The ionisation energy, electron affinity and minimum direct gap given here for 11 films that contain barium were obtained by calculation, using LAK as implemented in VASP 6.6.1. The crystal structures had been relaxed with PBEsol before these calculations were made.

| crystal | crystal structure | film | ionisation energy (eV) | electron affinity (eV) | minimum direct gap (eV) |
|---|---|---|---|---|---|
| BaSeS3(001) | P2_1/m | 13.6 Å | 5.3 | 3.7 | 1.61 |
| BaP2C(10-10) | R-3m | 9.0 Å | 4.7 | 3.6 | 1.22 |
| BaAgBi(11-20) | P6_3/mmc | 9.8 Å | 3.6 | 3.1 | 0.41 |
| BaPbH2Cl2(100) | – | 9 Å, Pb at the surface | 5.2 | 2.5 | 2.75 |
| Ba3GaN3(0001) | P6_3/m | 8.5 Å | 3.0 | 2.2 | 0.94 |
| BaPCl(010) | Cc | 4.7 Å | 3.9 | 2.2 | 1.75 |
| BaCaH2Cl2(100) | – | 9 Å, Ca at the surface | 6.3 | 1.8 | 4.59 |
| BaSrH2Cl2(100) | – | 9 Å, Sr at the surface | 5.9 | 1.4 | 4.61 |
| BaIF(100) | P4/nmm | 13.8 Å | 5.4 | 1.1 | 4.31 |
| BaHCl(100) | – | 9 Å, Ba at the surface | 5.1 | 1.0 | 4.17 |
| BaO(001) | rock salt | 11.2 Å | 3.2 | 0.9 | 2.42 |

As a general tendency, the minimum direct gap is larger where the ionisation energy is higher. Not every pair follows the trend. BaP2C(10-10), whose ionisation energy is higher than that of BaO(001) (4.7 eV versus 3.2 eV), has a minimum direct gap of 1.22 eV, which is smaller than the 2.42 eV found for BaO(001). BaSrH2Cl2(100) has the largest minimum direct gap in this set, 4.61 eV, while BaAgBi(11-20) has the smallest, 0.41 eV. The 4 crystals that contain hydrogen have a mean minimum direct gap of 4.03 eV, and the others one of 1.81 eV.